This memo collects calculated maximum gap near the Fermi level and maximum atomic spin moment for 12 hydrogen interstitials in crystals that contain oxygen. The calculations were run with PBE in CP2K. Before these calculations, the structures were relaxed with PBEsol.

| crystal | crystal structure | defect | max. gap near the Fermi level (eV) | max. spin moment of an atom (μB) |
|---|---|---|---|---|
| Y2O3 | P-3m1 | H interstitial, cell of 31 atoms | 3.8 | 0.348 |
| Na3Cr3GeO8 | P2/m | H interstitial, cell of 31 atoms | 1.0 | 3.611 |
| LiNbO3 | R-3 | H interstitial, cell of 41 atoms | 3.1 | 0.515 |
| MnGeO3 | R-3 | H interstitial, cell of 41 atoms | 0.3 | 4.798 |
| Si3CO8 | C2 | H interstitial, cell of 25 atoms | 2.8 | 0.753 |
| ZrHfTi2O8 | Pm | H interstitial, cell of 25 atoms | 2.9 | 0.371 |
| Sr2Zr7O16 | R-3 | H interstitial, cell of 26 atoms | 3.1 | 0.263 |
| ZnCdW2O8 | P2 | H interstitial, cell of 25 atoms | 2.7 | 0.846 |
| CaV2O6 | C2/m | H interstitial, cell of 28 atoms | 2.5 | 0.847 |
| SiO2 | P4_32_12 | H interstitial, cell of 25 atoms | 4.6 | 0.825 |
| Al2O3 | R-3c | H interstitial, cell of 41 atoms | 2.5 | 0.824 |
| Y2TeO6 | R-3 | H interstitial, cell of 37 atoms | 1.8 | 0.542 |

The largest maximum atomic spin moment in the table belongs to the H interstitial in MnGeO3 (4.798 μB), and the smallest belongs to the H interstitial in Sr2Zr7O16 (0.263 μB). In most cases, a larger maximum atomic spin moment goes together with a smaller maximum gap near the Fermi level.

Comparing the H interstitial in SiO2 with the H interstitial in ZrHfTi2O8 shows an exception. The maximum atomic spin moment of the H interstitial in SiO2 is larger (0.825 μB against 0.371 μB), while its maximum gap near the Fermi level is larger (4.6 eV against 2.9 eV). The H interstitial in SiO2 and the H interstitial in Al2O3 have nearly the same maximum atomic spin moment (0.825 μB and 0.824 μB), yet their values of maximum gap near the Fermi level differ clearly: 4.6 eV and 2.5 eV.